### Crystals of three elements: mean nearest-neighbour distance, minimum direct gap and density

Listed below are 14 crystals of three elements together with their mean nearest-neighbour distance, minimum direct gap and density. The values come from LDA calculations performed in GPAW. Of the quantities listed, the mean atomic mass is the one determined by the formula and not by the calculations.

| crystal | mean nearest-neighbour distance (Å) | minimum direct gap (eV) | mean atomic mass (u) | density (g/cm³) |
|---|---|---|---|---|
| Al3InO6 (R3) | 1.8859 | 4.0 | 29.2 | 5.229 |
| GeSiC2 (P3m1) | 1.9051 | 3.1 | 31.2 | 4.722 |
| ZrSnO4 (P-3m1) | 2.0797 | 2.6 | 45.7 | 5.733 |
| AlPS4 (P-42c) | 2.0946 | 2.5 | 31.0 | 2.318 |
| Al2SeS (P-3m1) | 2.3652 | 2.2 | 41.2 | 3.061 |
| AlBiS3 (R3c) | 2.4401 | 1.7 | 66.4 | 5.404 |
| HfGeO4 (Cmmm) | 1.9245 | 1.6 | 52.5 | 8.121 |
| Al3GaP4 (P-43m) | 2.3528 | 1.5 | 34.3 | 2.837 |
| LiCoO2 (R-3m) | 1.9370 | 1.0 | 24.5 | 5.262 |
| BeSnAs2 (I-42d) | 2.3267 | 0.8 | 69.4 | 5.401 |
| HfSeS (P2/m) | 2.5525 | 0.4 | 96.5 | 7.291 |
| ZnHgS2 (R3m) | 2.3454 | 0.4 | 82.5 | 6.397 |
| In3AsP2 (P6_3mc) | 2.5344 | 0.3 | 80.2 | 5.243 |
| GeSnTe2 (Cm) | 2.9024 | 0.2 | 111.6 | 6.713 |

Among the crystals listed, GeSnTe2 has the largest mean nearest-neighbour distance, at 2.9024 Å, while Al3InO6 has the smallest, at 1.8859 Å. Taken as a whole, the entries with a higher mean atomic mass also show a larger mean nearest-neighbour distance in most cases. The trend does not hold for HfGeO4 and AlPS4. Although the mean atomic mass of HfGeO4 is higher (52.5 u compared with 31.0 u), its mean nearest-neighbour distance of 1.9245 Å is smaller than the 2.0946 Å of AlPS4. A second departure is seen for BeSnAs2 relative to Al2SeS: the mean atomic mass of BeSnAs2 is higher, 69.4 u versus 41.2 u, whereas its mean nearest-neighbour distance is smaller, 2.3267 Å versus 2.3652 Å.